### The density of states near the Fermi level and work function of films that contain copper

Using PBE in CP2K, we calculated the density of states near the Fermi level and work function of 9 films that contain copper, and the results are collected in the table below. The structures used here come from an earlier relaxation with PBEsol, a different method from the one used for the values.

| crystal | crystal structure | film | DOS within 0.2 eV of the Fermi level (states/eV per atom) | work function (eV) |
|---|---|---|---|---|
| Cu3Sn(0001) | P6_3/mmc | 8.5 Å | 0.28 | 4.48 |
| AlCuAg2(100) | I-4m2 | 5.7 Å | 0.34 | 4.36 |
| Al4Cu5Ir(010) | C2/m | 8.0 Å | 0.44 | 4.71 |
| AlGaCuIr(110) | – | 8 Å, Ga at the surface | 0.45 | 4.73 |
| YCu2Ge2(100) | I4/mmm | 8.0 Å | 0.49 | 4.16 |
| LaCu2Ge2(100) | I4/mmm | 8.4 Å | 0.51 | 3.85 |
| TlCu2Te2(100) | I4/mmm | 7.8 Å | 0.51 | 4.84 |
| CuIr2(101) | I4/mcm | 3.5 Å | 1.04 | 4.76 |
| ScZrCu2(110) | P4/mmm | 6.8 Å | 1.12 | 3.60 |

No crystal in the table has a density of states near the Fermi level above that of ScZrCu2(110), which comes to 1.12 states/eV per atom, and none falls below that of Cu3Sn(0001), at 0.28 states/eV per atom. Plotting the work function against the density of states near the Fermi level for these crystals would give a scatter with no clear trend.